The distance to the site's neighbours and change in volume per atom given here for 10 cadmium-doped crystals that contain silicon are calculated values, obtained with r2SCAN in the unnamed code.

| crystal | crystal structure | defect | mean distance to neighbours (Å) | change in volume (%) |
|---|---|---|---|---|
| SiO2 | P4_12_12 | Cd-doped, cell of 24 atoms | 2.11 | 10.418 |
| Li2SiO3 | Cmc2_1 | Cd-doped, cell of 36 atoms | 2.36 | 5.669 |
| Si3N4 | P31c | Cd-doped, cell of 28 atoms | 2.09 | 5.351 |
| MgZnSiGeO6 | R3 | Cd-doped, cell of 40 atoms | 2.24 | 2.521 |
| ZnCu2SiSe4 | Pmn2_1 | Cd-doped, cell of 32 atoms | 2.64 | 1.513 |
| AlCo2Si2 | P-3m1 | Cd-doped, cell of 45 atoms | 2.46 | 1.435 |
| NiSi2 | fluorite | Cd-doped, cell of 48 atoms | 2.51 | 1.293 |
| ZnGa2SiAs4 | I-42m | Cd-doped, cell of 40 atoms | 2.58 | 0.992 |
| Si | diamond | Cd-doped, cell of 54 atoms | 2.52 | 0.883 |
| Cu2HgSiTe4 | I-42m | Cd-doped, cell of 40 atoms | 2.84 | 0.019 |

A general tendency is observed for the distance to the site's neighbours to fall as the change in volume per atom rises. The tendency is not followed by Cd-doped ZnCu2SiSe4 and Cd-doped NiSi2. Although the change in volume per atom of Cd-doped ZnCu2SiSe4 is larger (1.513 % against 1.293 %), its distance to the site's neighbours is larger than that of Cd-doped NiSi2 (2.64 Å against 2.51 Å). Crystals that contain oxygen, 3 in number, average 6.203 % in change in volume per atom, while the remaining crystals average 1.641 %. Among the crystals listed, Cd-doped SiO2 has the largest change in volume per atom, at 10.418 %, and Cd-doped Cu2HgSiTe4 the smallest, at 0.019 %.